This table gathers the mean nearest-neighbour distance and Young's modulus of 13 crystals of three elements, all computed at the PET-OMat-S level with UPET 0.3.1.

```
crystal,structure,mean nearest-neighbour distance (Å),Young's modulus (GPa)
Ta4WC5,Immm,2.22,441.04
W3MoN4,Pmn2_1,2.19,359.80
Ti2NbN3,Immm,2.12,358.50
Mn3RuS8,R-3,2.27,341.64
Nb3Si3C5,Cm,1.94,316.40
SiSnC2,P3m1,1.97,282.99
KAlO2,Fd-3m,2.15,100.23
Al2NiS4,C2/m,2.38,90.57
Ge2Sn3C,Imm2,2.29,82.34
Mg6Te5Se,C2/m,2.88,79.92
Ge3SnTe4,R-3m,3.03,65.69
NaAsSe2,R-3m,2.81,58.94
NiCuSi,half-Heusler,2.35,37.71
```

The table points to an inverse tendency: the Young's modulus mostly declines as the mean nearest-neighbour distance grows. The trend fails for Ta4WC5 against Nb3Si3C5: Ta4WC5 leads in mean nearest-neighbour distance (2.22 Å against 1.94 Å), but its Young's modulus is higher (441.04 GPa against 316.40 GPa). Among these crystals, Ta4WC5 has the highest Young's modulus, at 441.04 GPa, and NiCuSi the lowest, at 37.71 GPa.